## Crystals of space group P2: calculated band gap, formation energy and mean nearest-neighbour distance

For 19 crystals of space group P2, the band gap, formation energy and mean nearest-neighbour distance were calculated with r2SCAN. The program used was VASP. The table below shows the results.

| crystal | band gap (eV) | formation energy (eV/atom) | mean nearest-neighbour distance (Å) |
|---|---|---|---|
| AlCuMo2O8 | 0.6 | -2.18 | 1.8562 |
| Zr2Hf2CN2 | 0.0 | -1.47 | 2.2391 |
| ZrSiGeO6 | 5.2 | -2.73 | 1.6929 |
| LaLuTaNbO8 | 4.0 | -3.50 | 1.9846 |
| AgAu2PdSn16 | 0.0 | 0.01 | 2.8540 |
| LaScTaNbO8 | 4.0 | -3.44 | 1.9730 |
| TiNbVSi6 | 0.0 | -0.49 | 2.5165 |
| Ca2AgAu3Si2S8 | 1.3 | -0.91 | 2.2797 |
| Cu5Au5Sn2 | 0.0 | -0.01 | 2.7100 |
| HfSi2SnO8 | 4.3 | -2.71 | 1.8206 |
| HfTiMo2Si8 | 0.0 | -0.41 | 2.5264 |
| LuScNb2O8 | 4.0 | -3.43 | 1.9521 |
| ZrHf2GeO8 | 4.4 | -3.29 | 1.9707 |
| Y2TaNbO8 | 4.0 | -3.56 | 1.9741 |
| TaVAl2O8 | 2.0 | -3.04 | 1.8434 |
| ZrVSi4 | 0.0 | -0.40 | 2.5373 |
| MgCuMo2O8 | 0.3 | -2.10 | 1.8536 |
| ZrTaVSi6 | 0.0 | -0.43 | 2.5396 |
| MgZnMo2O8 | 2.7 | -2.28 | 1.8560 |

Among these crystals, the mean nearest-neighbour distance ranges from 1.6929 Å for ZrSiGeO6 to 2.8540 Å for AgAu2PdSn16. In general, the mean nearest-neighbour distance is smaller where the band gap is larger, although there are exceptions. The tendency does not hold for LaLuTaNbO8 and MgCuMo2O8. For LaLuTaNbO8, the band gap is 4.0 eV and the mean nearest-neighbour distance is 1.9846 Å. For MgCuMo2O8, they are 0.3 eV and 1.8536 Å. So LaLuTaNbO8 has the larger band gap but the larger mean nearest-neighbour distance. The tendency also fails for ZrHf2GeO8 and TaVAl2O8. ZrHf2GeO8 has the larger band gap of the two (4.4 eV and 2.0 eV), yet the mean nearest-neighbour distance of ZrHf2GeO8, 1.9707 Å, is larger than the 1.8434 Å of TaVAl2O8.